**Computed band gap and mean nearest-neighbour distance for films that contain antimony**

For 10 films that contain antimony, the band gap and mean nearest-neighbour distance were calculated in GPAW with PBEsol, and the table collects the results.

| crystal | crystal structure | film | band gap (eV) | mean nearest-neighbour distance (Å) |
|---|---|---|---|---|
| Sr4BiSb(100) | I4mm | 5.0 Å | 0.163 | 3.2802 |
| GeSb3(0001) | – | 15 Å, Ge at the surface | 0.000 | 2.8420 |
| BiSb(0001) | – | 8 Å, Sb at the surface | 0.000 | 3.0204 |
| Cd3Sb2(111) | – | 13 Å, Sb at the surface | 0.000 | 3.0834 |
| Ga4SbAs3(010) | Cm | 8.2 Å | 1.160 | 2.4642 |
| SnSb2(111) | – | 8 Å, Sb at the surface | 0.000 | 3.2996 |
| Mn3Sb2As(10-10) | – | 10 Å, As at the surface | 0.000 | 2.5977 |
| BiSb3(0001) | – | 15 Å, Bi at the surface | 0.000 | 2.9408 |
| ScPdSb(110) | half-Heusler | 6.7 Å | 0.000 | 2.6618 |
| InAuSb2(11-20) | P3m1 | 8.6 Å | 0.000 | 2.6903 |

In this set, the mean nearest-neighbour distance did not follow the band gap in any recognisable pattern. At the top of the range in mean nearest-neighbour distance stood SnSb2(111) with 3.2996 Å, and at the bottom Ga4SbAs3(010) with 2.4642 Å.